### Table of mean nearest-neighbour distance, band gap, elastic constant C44 and maximum zone-centre phonon frequency without LO shift for crystals that contain strontium

The values below are mean nearest-neighbour distance, band gap, elastic constant C44 and maximum zone-centre phonon frequency without LO shift of 14 crystals that contain strontium, computed with PBEsol as implemented in VASP 6.6.1.

```
crystal                    mean nearest-neighbour distance (Å)  band gap (eV)  C44 (GPa)  max. phonon at Γ, no LO shift (cm⁻¹)
SrCaPI (P4/mmm)                                           3.06           0.00      15.61                                   207
SrCu5 (P6/mmm)                                            2.57           0.00      44.55                                   258
SrHfS3 (cubic perovskite)                                 2.66           0.49      28.94                                   363
SrSi2 (CdI2 type)                                         2.65           0.00      46.30                                   415
Sr2Mg3As2O2 (I4/mmm)                                      2.45           1.19      42.83                                   465
SrCaO2 (P-6m2)                                            2.45           3.00      36.65                                   496
SrHfN2 (R-3m)                                             2.33           0.17     113.10                                   604
SrHgO2 (R-3m)                                             2.11           2.28       4.39                                   650
Sr2TiNbO6 (P4/mmm)                                        2.12           0.00      87.77                                   748
Sr3HfTi2O9 (P-3m1)                                        2.12           2.21     119.01                                   856
SrH2 (fluorite)                                           2.51           0.49      25.64                                   859
Sr2TaGaO6 (Fm-3m)                                         2.13           3.93     102.53                                   860
SrGaSiH (P3m1)                                            2.10           0.26      44.18                                  1107
RbSrCO3F (P-6m2)                                          1.85           4.22      16.78                                  1434
```

Of all entries, Sr3HfTi2O9 has the highest elastic constant C44, 119.01 GPa, and SrHgO2 the lowest, 4.39 GPa. The data give no sign of a clear connection between band gap and elastic constant C44. The mean elastic constant C44 is 87.02 GPa among the 3 crystals that contain hafnium and 42.48 GPa among the others. Compared with measurement, PBEsol usually gives smaller band gaps.